We calculated the volume per atom and density of 20 crystals that contain sulfur with PET-OMat-S+D3(BJ), running the calculations in UPET 0.3.1. The table gathers the results. The mean atomic mass in the table is not a result of the calculations. It follows directly from the chemical formula.

| crystal | structure | volume per atom (Å³) | density (g/cm³) | mean atomic mass (u) |
|---|---|---|---|---|
| Be4Se3S | P-43m | 15.969 | 4.0 | 38 |
| W2Se3S | P3m1 | 19.349 | 9.1 | 106 |
| W2Se3S | P2_1/m | 19.439 | 9.1 | 106 |
| W4Se7S | Cm | 19.697 | 9.3 | 110 |
| AlInS3 | Cm | 20.519 | 3.9 | 48 |
| SiS2 | I-42d | 21.341 | 2.4 | 31 |
| CdSnS3 | R-3 | 22.068 | 4.9 | 65 |
| MgS | zinc blende | 22.248 | 2.1 | 28 |
| Lu2MnS4 | spinel | 22.376 | 5.7 | 76 |
| SnS2 | P6_3mc | 22.668 | 4.5 | 61 |
| Hf3Se5S | Cm | 23.876 | 7.4 | 107 |
| Zn6Te2Se3S | P3m1 | 23.944 | 5.3 | 76 |
| Mg3HgSe2S2 | Cm | 24.826 | 4.1 | 62 |
| K2VAgS4 | Fddd | 24.923 | 3.0 | 46 |
| GaIn3S4 | Cm | 25.045 | 4.5 | 68 |
| InPS4 | I222 | 25.069 | 3.0 | 46 |
| KYS2 | R-3m | 25.135 | 3.2 | 48 |
| Zn2Hg2TeSe2S | P3m1 | 26.312 | 6.7 | 106 |
| Ga2Sb2Te3S3 | Cm | 27.233 | 5.3 | 86 |
| Bi4TeSe2S3 | Cm | 27.797 | 7.3 | 122 |

As a rough rule, crystals with a higher mean atomic mass also tend to have a higher density. Bi4TeSe2S3 and W2Se3S (P3m1) run against this tendency. Bi4TeSe2S3 has the higher mean atomic mass of the two (122 u and 106 u), while its density is lower (7.3 g/cm³ and 9.1 g/cm³). Even with heavier atoms, Bi4TeSe2S3 ends up less dense than W2Se3S (P3m1). The larger volume per atom explains this fully, since it is 27.797 Å³ for Bi4TeSe2S3 and 19.349 Å³ for W2Se3S (P3m1). We can also point to KYS2 and Be4Se3S as an exception. The values of mean atomic mass are 48 u and 38 u, so KYS2 has the higher mean atomic mass. Its density, though, is lower than that of Be4Se3S, with 3.2 g/cm³ against 4.0 g/cm³. The atoms of KYS2 take up more room than those of Be4Se3S, at 25.135 Å³ against 15.969 Å³. That is why KYS2 is less dense, even though its atoms are heavier.